Calculations with PET-OMat-S, performed in UPET, provide the density, mean nearest-neighbour distance and maximum zone-centre phonon frequency without LO shift of the 7 crystals of space group P-4m2 gathered in the following table. The mean atomic mass is not a result of the calculations but follows directly from the chemical formula.

| crystal | density (g/cm³) | mean atomic mass (u) | mean nearest-neighbour distance (Å) | max. phonon at Γ, no LO shift (cm⁻¹) |
|---|---|---|---|---|
| ZrGeO4 | 5.71 | 38.0 | 1.96 | 682.0 |
| LiNd2AgP4 | 5.65 | 65.9 | 2.71 | 398.0 |
| Ni3Pt3As2 | 13.51 | 113.9 | 2.62 | 221.3 |
| Al2Ga3InN6 | 5.32 | 38.5 | 1.96 | 751.1 |
| ZrHfO4 | 8.10 | 55.6 | 2.07 | 640.0 |
| MnFeCo2Ni4 | 8.66 | 57.9 | 2.48 | 280.0 |
| FeNi3Pd3Pt | 11.61 | 93.3 | 2.59 | 251.4 |

In most cases, a crystal with a larger mean nearest-neighbour distance than another also has a higher mean atomic mass. Not every pair follows this pattern. Although LiNd2AgP4 has a larger mean nearest-neighbour distance than Ni3Pt3As2, 2.71 Å versus 2.62 Å, its mean atomic mass of 65.9 u is lower than that of Ni3Pt3As2, which is 113.9 u.

These results do not establish that each crystal can actually be made. Some of the structures considered exist only on paper.